None of the values in this table are measured. The net spin moment per atom and band gap of these 10 crystals that contain manganese come from HSE03 calculations carried out in VASP 6.6.1. Keep in mind that the structures were not relaxed with the same method: the relaxation was done with r2SCAN. The mean atomic mass in the table is not a calculated result. It follows directly from the chemical formula.

```
crystal             net moment per atom (μB)  mean atomic mass (u)  band gap (eV)
MnSe (zinc blende)                       2.5                  67.0            1.4
Mn3BeSe4 (P-43m)                         1.9                  61.2            1.9
MnBeSe2 (P-4m2)                          1.2                  55.5            1.8
MnBe3Se4 (P-43m)                         0.6                  49.7            2.5
Cs4MnNi3F12 (R-3m)                       0.6                  49.5            4.8
Sr3Mn2O8 (R-3m)                          0.3                  38.5            2.9
MnGeO3 (R-3)                             0.0                  35.1            3.3
TiMnO3 (R-3)                             0.0                  30.2            3.1
ZrMnO3 (R-3)                             0.0                  38.8            4.3
MnSnO3 (R-3)                             0.0                  44.3            2.1
```

In most cases, going to a crystal with a larger net spin moment per atom also brings a higher mean atomic mass. A counterexample is Sr3Mn2O8, which has a larger net spin moment per atom than MnSnO3 (0.3 μB against 0.0 μB) and still a mean atomic mass that is lower (38.5 u against 44.3 u).